### Table of volume per atom, formation energy and band gap for crystals that contain bromine

This page collects the volume per atom, formation energy and band gap of 9 crystals that contain bromine, as calculated with PBE+D3 in CP2K. PBE+D3 tends to give band gaps that are smaller than those measured.

| crystal | volume per atom (Å³) | formation energy (eV/atom) | band gap (eV) |
|---|---|---|---|
| Cd4SbBr2N (I-4m2) | 24.304 | −0.074 | 0.00 |
| AlCuAsBr (R3m) | 21.606 | −0.106 | 0.00 |
| Ag2IBr (Imm2) | 26.393 | −0.450 | 0.56 |
| LiBrO3 (R3m) | 16.113 | −0.519 | 3.21 |
| ZnSnBr6 (R3) | 29.928 | −0.926 | 1.61 |
| NaAgBr2 (R-3m) | 25.387 | −1.144 | 2.06 |
| Li2AgBr3 (C2/m) | 21.995 | −1.333 | 2.43 |
| K2IBr (P4/mmm) | 37.056 | −1.868 | 3.02 |
| Cs3RbBr2Cl2 (I4/mmm) | 47.082 | −2.060 | 4.33 |

A larger band gap tends to go with a lower formation energy, although not in every case. Comparing LiBrO3 and NaAgBr2 shows an exception. The band gap is larger for LiBrO3 (3.21 eV) than for NaAgBr2 (2.06 eV). The formation energy, however, is higher for LiBrO3 (−0.519 eV/atom) than for NaAgBr2 (−1.144 eV/atom).